## Density, mean nearest-neighbour distance and net spin moment per atom for a set of crystals of space group P-6m2 that contain bromine

The following table contains calculated values of the density, mean nearest-neighbour distance and net spin moment per atom for 7 crystals of space group P-6m2 that contain bromine. The calculations were carried out in VASP 6.6.1 with rev-vdW-DF2.

\begin{tabular}{lrrr}
\hline
crystal & density (g/cm³) & mean nearest-neighbour distance (Å) & net moment per atom (μB) \\
\hline
VNiBr2N2 & 5.0 & 2.08 & 0.38 \\
VFeBr2N2 & 4.9 & 2.10 & 0.75 \\
VMnBr2N2 & 4.7 & 2.13 & 0.89 \\
Mn2PBr & 4.3 & 2.31 & 1.38 \\
MnWP2Br2 & 5.4 & 2.54 & 0.81 \\
RuAsBr & 6.9 & 2.60 & 0.55 \\
WMoBi2Br2 & 10.0 & 2.79 & 0.09 \\
\hline
\end{tabular}

Crystals with a higher density mostly have a smaller net spin moment per atom. MnWP2Br2 and VNiBr2N2 run against this tendency. Although MnWP2Br2 has the higher density (5.4 g/cm³, compared with 5.0 g/cm³ for VNiBr2N2), its net spin moment per atom of 0.81 μB is larger than the 0.38 μB of VNiBr2N2.

Of the crystals listed, WMoBi2Br2 has the highest density, at 10.0 g/cm³, and Mn2PBr the lowest, at 4.3 g/cm³. A mean density of 4.8 g/cm³ is found for the 3 crystals that contain manganese, compared with 6.7 g/cm³ for the rest.